Computed maximum atomic spin moments across crystals that contain titanium

For 11 crystals that contain titanium, I calculated maximum atomic spin moments with r2SCAN in VASP, and the table collects them. All calculations start from structures already relaxed with PBE. Keep in mind that the mean atomic mass is simply worked out from the formula.

```
crystal      structure  mean atomic mass (u)  max. spin moment of an atom (μB)
HfTiCrN3          Imm2                 53.40                             2.790
Ba3Ti2TaO9      P4/mmm                 55.51                             0.383
HfTiV2O8          Immm                 38.02                             1.029
TiCoCuPd          P4mm                 69.19                             1.287
TiVO3              R-3                 29.36                             2.164
TiN            WC type                 30.94                             0.662
Ti3Ag       Cu3Au type                 62.87                             0.840
HfTi2NbO8         Pmmm                 41.26                             0.331
TiRuGe2O8         Imm2                 35.18                             1.481
TiMnN            I-4m2                 38.94                             3.423
Ti2Nb3VN6           Cm                 42.45                             1.584
```

There's no obvious connection between maximum atomic spin moment and mean atomic mass in these numbers. The 4 crystals that contain nitrogen have a mean maximum atomic spin moment of 2.115 μB, the others one of 1.074 μB. The largest maximum atomic spin moment in the table belongs to TiMnN at 3.423 μB, and the smallest to HfTi2NbO8 at 0.331 μB.